**Calculated mean nearest-neighbour distance, density of states near the Fermi level, density and formation energy of crystals that contain vanadium**

This table summarizes mean nearest-neighbour distance, density of states near the Fermi level, density and formation energy of 13 crystals that contain vanadium, as computed at the PBE level with VASP.

| crystal | mean nearest-neighbour distance (Å) | DOS within 0.2 eV of the Fermi level (states/eV per atom) | density (g/cm³) | formation energy (eV/atom) |
|---|---|---|---|---|
| V3Sn (Pm-3n) | 2.5546 | 1.47 | 7.4 | −0.07 |
| VIrSi (P-62m) | 2.4489 | 0.85 | 10.7 | −0.62 |
| NbVSiC (P4/mmm) | 2.3091 | 0.67 | 5.9 | 0.02 |
| Zr2VMoN4 (P4mm) | 2.1246 | 0.64 | 7.3 | −1.10 |
| NaV2S4 (P2/m) | 2.4435 | 0.61 | 3.2 | −0.98 |
| Ti2V2SiGe (P4mm) | 2.5647 | 0.59 | 5.6 | −0.62 |
| ZrVCu6 (Pmm2) | 2.5583 | 0.58 | 8.0 | 0.01 |
| VInAsN (P3m1) | 2.2635 | 0.55 | 5.7 | −0.20 |
| VWN2 (Imm2) | 2.1261 | 0.53 | 11.4 | −0.73 |
| VN (NiAs type) | 2.0700 | 0.50 | 6.2 | −1.08 |
| HfVN2 (Pmmn) | 2.1450 | 0.49 | 10.5 | −1.32 |
| Ba2VSnO6 (P4/mmm) | 2.1730 | 0.32 | 6.6 | −2.41 |
| Mg2VMnO6 (P4/mmm) | 1.9844 | 0.21 | 4.0 | −1.98 |

Formation energies range from −2.41 eV/atom for Ba2VSnO6 to 0.02 eV/atom for NbVSiC. Crystals with a higher density of states near the Fermi level tend to have a higher formation energy as well. Compared with VInAsN, Zr2VMoN4 has a higher density of states near the Fermi level (0.64 states/eV per atom versus 0.55 states/eV per atom) and yet a lower formation energy (−1.10 eV/atom versus −0.20 eV/atom).